## Maximum shift of a host atom and outward shift of the neighbours of point defects in crystals that contain sulfur

Using VASP, the maximum shift of a host atom and outward shift of the neighbours were calculated at the PBE+D3(BJ) level for 14 point defects in crystals that contain sulfur, and the values are summarised in the following table.

```
crystal	crystal structure	defect	max. shift of a host atom (Å)	mean outward shift of neighbours (Å)
MoSeS	P6_3mc	Se vacancy, +1.5% biaxial strain in the (0001) plane, cell of 23 atoms	0.04	-0.04
TiPtMo2S8	P3m1	S vacancy (site 6 of 8), cell of 35 atoms	0.09	0.02
TaWSeS3	P3m1	S-on-Se antisite, cell of 24 atoms	0.02	-0.02
WMoS4	P-3m1	S vacancy (site 1 of 4), cell of 47 atoms	0.05	-0.05
Sb2TeSeS	R3m	Se-on-S antisite, cell of 35 atoms	0.06	0.06
ZrSnSeS3	P3m1	Zr-on-Sn antisite, cell of 24 atoms	0.02	0.00
NbMoSe2S2	P-6m2	S-on-Se antisite, cell of 24 atoms	0.02	-0.02
SnSeS	P2_1/m	Se vacancy, cell of 23 atoms	0.47	0.09
NbSeS	P-6m2	S vacancy, cell of 23 atoms	0.45	0.16
Sb4S4I3Br	Pm	I-on-S antisite (site 3 of 4), cell of 24 atoms	0.43	0.22
Sn4Se3S5	Cm	Se-on-S antisite (site 1 of 5), cell of 24 atoms	0.02	0.02
GeSnSeS3	P3m1	S vacancy (site 1 of 3), cell of 23 atoms	0.45	0.11
NbWSe2S2	P-6m2	W-on-Nb antisite, cell of 24 atoms	0.07	-0.04
HfSeS	P-3m1	S vacancy, cell of 23 atoms	0.06	0.06
```

A larger outward shift of the neighbours is, on the whole, accompanied by a larger maximum shift of a host atom. The Se-on-S antisite in Sn4Se3S5 and the W-on-Nb antisite in NbWSe2S2 depart from this pattern: with 0.02 Å against -0.04 Å, the Se-on-S antisite in Sn4Se3S5 has the larger outward shift of the neighbours, yet its maximum shift of a host atom of 0.02 Å is smaller than the 0.07 Å found for the W-on-Nb antisite in NbWSe2S2. The same holds for the S-on-Se antisite in TaWSeS3 relative to the S vacancy in WMoS4. Although the outward shift of the neighbours of the S-on-Se antisite in TaWSeS3 (-0.02 Å) is larger than that of the S vacancy in WMoS4 (-0.05 Å), the maximum shift of a host atom of the S-on-Se antisite in TaWSeS3 (0.02 Å) is smaller than that of the S vacancy in WMoS4 (0.05 Å).